Table: volume per atom, effective electron mass and minimum direct gap for crystals that contain silver

Using PBE in GPAW, we calculated the volume per atom, effective electron mass and minimum direct gap of 9 crystals that contain silver, and the results are listed below. The mean atomic mass is listed for reference. It was not computed. It is fixed by the formula.

<table>
<tr><th>crystal</th><th>structure</th><th>volume per atom (Å³)</th><th>electron mass (mₑ)</th><th>mean atomic mass (u)</th><th>minimum direct gap (eV)</th></tr>
<tr><td>LiAgCl2</td><td>R-3m</td><td>19.74</td><td>0.390</td><td>46.43</td><td>2.9</td></tr>
<tr><td>Na3Li2Ag3Se4</td><td>Cm</td><td>24.19</td><td>0.207</td><td>60.20</td><td>0.4</td></tr>
<tr><td>NaAgGeS3</td><td>P2_1</td><td>24.48</td><td>0.277</td><td>49.95</td><td>1.3</td></tr>
<tr><td>K2AlAgCl6</td><td>Fm-3m</td><td>25.96</td><td>0.316</td><td>42.57</td><td>2.2</td></tr>
<tr><td>YAgSO</td><td>Pmm2</td><td>18.96</td><td>0.472</td><td>61.21</td><td>1.2</td></tr>
<tr><td>Na3Ag2Cl5</td><td>C2/m</td><td>22.56</td><td>0.376</td><td>46.20</td><td>2.7</td></tr>
<tr><td>GaAgAsCl</td><td>I2_12_12_1</td><td>26.46</td><td>0.098</td><td>71.99</td><td>0.7</td></tr>
<tr><td>Rb5AgSe3</td><td>P-62m</td><td>42.61</td><td>0.261</td><td>85.79</td><td>1.0</td></tr>
<tr><td>LiAgGeS3</td><td>P2_1</td><td>21.94</td><td>0.324</td><td>47.27</td><td>1.5</td></tr>
</table>

Now compare effective electron mass and volume per atom. Crystals with a larger effective electron mass mostly have a smaller volume per atom. This is a tendency, not a strict rule. Here is a case that breaks the rule. K2AlAgCl6 has an effective electron mass of 0.316 mₑ, Na3Li2Ag3Se4 one of 0.207 mₑ. So the effective electron mass is larger for K2AlAgCl6. Its volume per atom is 25.96 Å³, though, and that is larger than 24.19 Å³ for Na3Li2Ag3Se4. Start with the extremes. Rb5AgSe3 has the largest volume per atom in the table, at 42.61 Å³. YAgSO has the smallest, at 18.96 Å³.